**Calculated electron affinity and minimum direct gap of films with (100) faces**

Shown below are 8 films with (100) faces with their electron affinity and minimum direct gap. All values were calculated with PBEsol using VASP. The crystal structures had been relaxed with LDA before these calculations.

```
crystal	crystal structure	film	electron affinity (eV)	minimum direct gap (eV)
Ga2InAs3(100)	Imm2	4.1 Å	3.67	1.6
Hf3Ti2O10(100)	–	9 Å, Ti at the surface	4.28	1.5
Si3Ge(100)	C2/m	12.6 Å, H-capped	3.90	0.9
HfO2(100)	–	9 Å, Hf at the surface	1.76	3.3
ScIn3Te4(100)	I-42m	4.1 Å	4.30	1.0
Zr2Hf3O10(100)	–	9 Å, Zr at the surface	1.96	3.0
Hf3Sn2O10(100)	–	9 Å, Sn at the surface	4.89	0.8
SiGeO4(100)	Pmn2_1	8.3 Å	5.47	1.3
```

On the whole, the crystals whose minimum direct gap is larger are those whose electron affinity is smaller. The trend does not hold everywhere. Compared with Si3Ge(100), SiGeO4(100) has a larger minimum direct gap (1.3 eV against 0.9 eV), but its electron affinity is larger (5.47 eV against 3.90 eV).